### Calculated maximum gap near the Fermi level and maximum shift of a host atom of point defects in crystals that contain gallium

The table lists the maximum gap near the Fermi level and maximum shift of a host atom of 12 point defects in crystals that contain gallium, calculated with r2SCAN in VASP.

| crystal | crystal structure | defect | max. gap near the Fermi level (eV) | max. shift of a host atom (Å) |
|---|---|---|---|---|
| Al3Ga2InN6 | Cm | N vacancy (site 1 of 6), cell of 23 atoms | 1.9 | 0.10 |
| GaAlP2 | P3m1 | H interstitial, cell of 37 atoms | 1.3 | 0.47 |
| Ga4Se3S | – | S vacancy, sheet, cell of 31 atoms | 1.2 | 0.47 |
| BaGa4Se7 | Pc | Se vacancy (site 4 of 7), cell of 23 atoms | 0.9 | 0.64 |
| GaInO3 | R32 | In-on-Ga antisite, cell of 40 atoms | 2.4 | 0.16 |
| GaSb | zinc blende | Ga-on-Sb antisite, cell of 32 atoms | 0.3 | 0.20 |
| YSc4GaN6 | P2/m | N vacancy (site 3 of 4), cell of 23 atoms | 0.3 | 0.08 |
| ScGaN2 | Imma | N vacancy (next to 3 Ga and 3 Sc), cell of 31 atoms | 0.2 | 0.30 |
| Al2GaIn3N6 | Cm | Ga-on-Al antisite (site 2 of 2), cell of 24 atoms | 1.2 | 0.05 |
| InGaZnO4 | R3m | S interstitial, cell of 29 atoms | 1.3 | 1.33 |
| Ga5SbAs4 | Cm | As vacancy (site 2 of 4), cell of 29 atoms | 0.3 | 0.67 |
| GaInN2 | I-42d | Kr interstitial, cell of 33 atoms | 0.6 | 1.47 |

The maximum shift of a host atom ranges from 0.05 Å for the Ga-on-Al antisite in Al2GaIn3N6 to 1.47 Å for the Kr interstitial in GaInN2. Between the maximum gap near the Fermi level and the maximum shift of a host atom of these crystals there is no clear connection.